# Computed gap between filled and empty levels and defect formation energy for point defects in crystals that contain magnesium

Using VASP at the r2SCAN level, I obtained the gap between filled and empty levels and defect formation energy for 6 point defects in crystals that contain magnesium, as tabulated below.

```
crystal    crystal structure                                      defect  gap between filled and empty levels (eV)  defect formation energy (eV)
MgMnTeO6                P312           Mn interstitial, cell of 28 atoms                                       0.0                          -0.1
MgTe                wurtzite           Li interstitial, cell of 37 atoms                                       0.1                           1.0
MgSc2Se4              spinel           Se interstitial, cell of 29 atoms                                       1.2                           1.4
MgPbTeSe                 R3m         Te-on-Mg antisite, cell of 28 atoms                                       0.8                           3.4
Mg2ZnCdO4                 Cm  Zn vacancy (site 1 of 2), cell of 31 atoms                                       0.0                           5.1
MgCdS2                  P3m1                Mg vacancy, cell of 35 atoms                                       0.0                           6.5
```

No consistent trend links the gap between filled and empty levels to the defect formation energy among these crystals.

All defects are neutral, and their energies refer to atoms exchanged with the pure elements.